Calculated effective electron mass and band gap of crystals of space group I-4

For 6 crystals of space group I-4, the effective electron mass and band gap given here were obtained from PBEsol calculations carried out with VASP. The mean atomic mass listed in the table is not a result of the calculations but follows directly from the chemical formula.

| crystal | electron mass (mₑ) | mean atomic mass (u) | band gap (eV) |
|---|---|---|---|
| Zr5HfN8 | 0.58 | 53.33 | 1.44 |
| AgMo2BiO8 | 1.59 | 53.06 | 2.00 |
| InAg2BSe4 | 0.07 | 82.16 | 0.46 |
| YAl2InN4 | 0.25 | 39.21 | 1.79 |
| VBi2AsO8 | 2.25 | 55.98 | 2.27 |
| ZnCu2GeS4 | 0.13 | 49.17 | 0.65 |

The band gap and the effective electron mass tend to rise together: where the band gap is larger, the effective electron mass is mostly larger too. YAl2InN4 and Zr5HfN8 go against this: YAl2InN4 has the larger band gap of the two (1.79 eV against 1.44 eV), yet its effective electron mass is smaller (0.25 mₑ against 0.58 mₑ). The band gap is largest for VBi2AsO8, at 2.27 eV, and smallest for InAg2BSe4, at 0.46 eV.

With PBEsol, calculated band gaps tend to fall below the measured values.